We calculated the volume per atom and density of 18 crystals that contain boron. The method was PBE. The program was VASP 6.6.1. The results are collected in the table below. One column is different from the others. The mean atomic mass comes from the formula, not from the calculations.

| crystal | structure | mean atomic mass (u) | volume per atom (Å³) | density (g/cm³) |
|---|---|---|---|---|
| HfB | P6_3/mmc | 95 | 17.28 | 9.1 |
| WSi2B2 | P4mm | 52 | 11.51 | 7.6 |
| Ag2B3 | P-3m1 | 50 | 11.85 | 7.0 |
| In2B | R3m | 80 | 20.17 | 6.6 |
| ZrB | Immm | 51 | 14.76 | 5.7 |
| IrB3P4 | P-43m | 44 | 13.46 | 5.4 |
| InB3 | Cu3Au type | 37 | 11.44 | 5.3 |
| PdB3 | Fd-3m | 35 | 12.13 | 4.8 |
| AlB2As3 | P6_3mc | 46 | 16.93 | 4.5 |
| Ba3B2 | P-6m2 | 87 | 32.93 | 4.4 |
| B3O4 | I-43d | 14 | 6.63 | 3.5 |
| BN | Pmmm | 12 | 6.30 | 3.3 |
| SiB2 | C2/m | 17 | 9.89 | 2.8 |
| TiB4 | Im-3m | 18 | 11.88 | 2.5 |
| MgB2 | P-1 | 15 | 10.23 | 2.5 |
| SiB6 | Cm | 13 | 10.56 | 2.1 |
| B3F2 | P-3m1 | 14 | 11.68 | 2.0 |
| K2BO3 | P6/mmm | 23 | 21.27 | 1.8 |

Now compare the volume per atom with the mean atomic mass. Crystals with a larger volume per atom mostly have a higher mean atomic mass as well. This is a tendency, not a strict rule. The trend has exceptions, and K2BO3 and WSi2B2 are one example. K2BO3 has a larger volume per atom than WSi2B2 (21.27 Å³ versus 11.51 Å³). Still, the mean atomic mass of K2BO3 is lower (23 u versus 52 u).

Look at WSi2B2 and B3F2. They nearly share the same volume per atom: 11.51 Å³ against 11.68 Å³. But the mean atomic mass of WSi2B2 is 52 u, while that of B3F2 is 14 u. The volume per atom is largest for Ba3B2. Its value is 32.93 Å³. The volume per atom is smallest for BN. Its value is 6.30 Å³.

PBE usually gives volumes slightly larger than measured ones. So its densities are slightly too low.